**Density and mean nearest-neighbour distance of crystals that contain ruthenium**

RPBE calculations in the unnamed code supply the density and mean nearest-neighbour distance for the 12 crystals that contain ruthenium of this table. RPBE usually gives volumes slightly larger than measured, and so densities slightly too low.

```
crystal   structure  density (g/cm³)  mean nearest-neighbour distance (Å)
NiAg2Ru      P4/mmm             9.99                               2.7401
IrRu11         Pmm2            12.87                               2.6673
NiPt2Ru      P4/mmm            15.64                               2.6638
RhRu11         Pmm2            12.02                               2.6613
PtRu11         Pmm2            12.81                               2.6565
Ti2NiRu      P4/mmm             7.33                               2.6536
NiRu11         Pmm2            11.75                               2.6482
Ni2Ir3Ru       P3m1            16.16                               2.6002
Al2NiRu      P4/mmm             6.74                               2.5767
NiRuSi4      P4/mmm             5.20                               2.3886
Ni3RuSi8      Pm-3m             4.94                               2.3836
NiRu3Si8      Pm-3m             5.43                               2.3732
```

A higher density mostly goes with a larger mean nearest-neighbour distance. One exception is Ni2Ir3Ru. It has a higher density than NiAg2Ru, 16.16 g/cm³ against 9.99 g/cm³, but a smaller mean nearest-neighbour distance, 2.6002 Å against 2.7401 Å.